The table below gives the minimum direct gap, effective hole mass and effective electron mass of 14 crystals that contain aluminium, as calculated with PW91 in GPAW. These calculations start from structures that had been relaxed with PBEsol.

```
crystal	structure	minimum direct gap (eV)	hole mass (mₑ)	electron mass (mₑ)
Al2AsP	R3m	2.236	0.3	0.317
AlGa2N3	P3m1	2.506	0.6	0.230
Sc2AlN3	Imm2	2.531	2.1	0.955
AlGaInAs3	Imm2	0.501	0.1	0.040
Al4Ga4As5P3	Pm	1.104	0.2	0.151
Al2SiO5	Pnnm	5.004	3.0	0.913
AlGa2As2P	I-4m2	1.350	0.2	0.086
AlIn2N3	Imm2	0.591	0.2	0.098
Al3InSn2O8	Cm	1.691	1.0	0.334
AlGaIn2O6	P-6m2	2.192	1.8	0.239
AlInO3	R-3c	2.197	6.1	0.286
AlGa2N3	P6_3mc	2.643	0.6	0.221
AlGaIn2O6	R3	2.347	1.9	0.226
AlGaIn2S6	P-6m2	0.411	0.8	0.096
```

The largest effective hole mass in the table belongs to AlInO3 (6.1 mₑ). The smallest is that of AlGaInAs3 (0.1 mₑ). As a rule, the effective electron mass and the effective hole mass rise together in this table, although individual crystals may depart from this.

The tendency does not hold for Al2AsP and AlGaIn2O6 (R3). With an effective electron mass of 0.317 mₑ, Al2AsP lies above AlGaIn2O6 (R3) at 0.226 mₑ, yet the effective hole mass of Al2AsP is smaller, with 0.3 mₑ against 1.9 mₑ. The mean effective hole mass is 2.8 mₑ for the 5 crystals that contain oxygen, as against 0.6 mₑ for the rest of the table.